For 10 crystals of three elements, the maximum instantaneous d-shell moment, quasiparticle mass enhancement and Sommerfeld coefficient were calculated with PBEsol+DMFT using w2dynamics, and the results are given below. All structures used here had been relaxed beforehand with PBEsol. The DMFT results are for the paramagnetic state at 600 K. The column for mean atomic mass was derived from the chemical formula, not calculated.

| crystal | structure | max. instantaneous moment of a d shell (μB) | mean atomic mass (u) | mass enhancement | Sommerfeld coefficient γ (mJ/(K²·mol of atoms)) |
|---|---|---|---|---|---|
| Cr3Pt2W3 | R32 | 2.116 | 137.2 | 1.6 | 5.41 |
| CoIr2Ru | Cm | 1.591 | 136.1 | 1.5 | 5.17 |
| LaRu2Ge2 | I4/mmm | 1.466 | 97.3 | 1.1 | 1.09 |
| Mn3FeRu12 | Im-3m | 2.531 | 89.6 | 2.0 | 6.63 |
| Mg2NiTe3 | P6_322 | 1.029 | 81.7 | 1.7 | 1.92 |
| FeNiSb | P-62m | 2.295 | 78.8 | 4.0 | 12.85 |
| MoPbO3 | cubic perovskite | 1.773 | 70.2 | 1.6 | 1.63 |
| VGaCo2 | Pm-3m | 1.868 | 59.6 | 1.7 | 6.33 |
| MoCS | Cmc2_1 | 1.733 | 46.7 | 1.1 | 0.52 |
| ZrV3C4 | Pm-3m | 1.739 | 36.5 | 1.2 | 1.50 |

The largest maximum instantaneous d-shell moment was found for Mn3FeRu12, at 2.531 μB. The smallest maximum instantaneous d-shell moment belonged to Mg2NiTe3, at 1.029 μB. A larger Sommerfeld coefficient generally went together with a larger maximum instantaneous d-shell moment. Mg2NiTe3 was an exception when compared with MoCS. Its Sommerfeld coefficient was larger, 1.92 mJ/(K²·mol of atoms) against 0.52 mJ/(K²·mol of atoms), and yet its maximum instantaneous d-shell moment was smaller, 1.029 μB against 1.733 μB.